**Crystals of three elements: calculated c-axis products of resistivity and mean free path**

Below are c-axis products of resistivity and mean free path of 15 crystals of three elements. They come from PBEsol calculations run in VASP. The mean atomic mass comes directly from the formula, not from the calculations.

\begin{tabular}{lrrr}
\hline
crystal & structure & c-axis product of resistivity and mean free path (×10⁻¹⁶ Ω m²) & mean atomic mass (u) \\
\hline
Al2RhMo & P4/mmm & 6.0 & 63.2 \\
ZrTi2N3 & P-3m1 & 7.0 & 38.2 \\
TiTa2C3 & I4/mmm & 8.4 & 74.3 \\
CaCu2Ge2 & I4/mmm & 9.3 & 62.5 \\
InAg2Au & P4/mmm & 10.2 & 131.9 \\
Li2CdAg3 & P-3m1 & 10.3 & 75.0 \\
Al2CuAg2 & I4/mmm & 10.8 & 66.7 \\
ScTi2Ru3 & P-3m1 & 12.0 & 74.0 \\
Nb2AlC & R-3m & 13.2 & 56.2 \\
NiRuGe & P4/nmm & 15.7 & 77.5 \\
BaSr2Hg3 & P-3m1 & 16.2 & 152.4 \\
SrRu2As2 & I4/mmm & 17.8 & 87.9 \\
TaAl3Rh2 & P4mm & 19.0 & 78.0 \\
ZrTi2Si2 & I4/mmm & 30.0 & 48.6 \\
TiCuS2 & P-3m1 & 34.9 & 43.9 \\
\hline
\end{tabular}

The c-axis product of resistivity and mean free path and the mean atomic mass show no clear relation in this table.